For 18 crystals that contain silver, density and shear modulus as calculated with MACE-MPA-0 using MACE 0.3.16.

```
crystal      structure  density (g/cm³)  shear modulus (GPa)
Na2LiAgO2         C2/c              3.5                10.31
Mg3Ag             Immm              3.7                15.63
NaGa2AgSe4         I-4              4.6                11.20
LiTi2Ag           P4mm              5.1                26.52
Al8CoNi4Ag        P2/m              5.3                71.75
Al3Cu2AgO6        C2/m              5.3                73.19
Ga2Ag2TeSe3       Fmm2              5.5                13.49
GaAgO2           I-42d              6.1                13.17
TlAgS             Pnma              7.4                 8.62
Ti2AgPd           Pmm2              7.9                23.97
NiCu3Ag2Sn2         Pm              9.2                24.36
Co10Ag3Pd           Pm              9.3                70.03
CoAg             P-3m1              9.4                44.26
InAg5            P-62m              9.7                22.34
Cu2AgAuSn2      P4/mmm              9.8                17.36
ErNi4Ag          F-43m             10.1                64.54
Zn2AgAu         P4/mmm             11.2                18.86
Ag2Hg4Pd3         Fmm2             13.2                20.02
```

In this table, density does not follow shear modulus in any clear way. Ag2Hg4Pd3 tops the table in density with 13.2 g/cm³, and Na2LiAgO2 comes last with 3.5 g/cm³.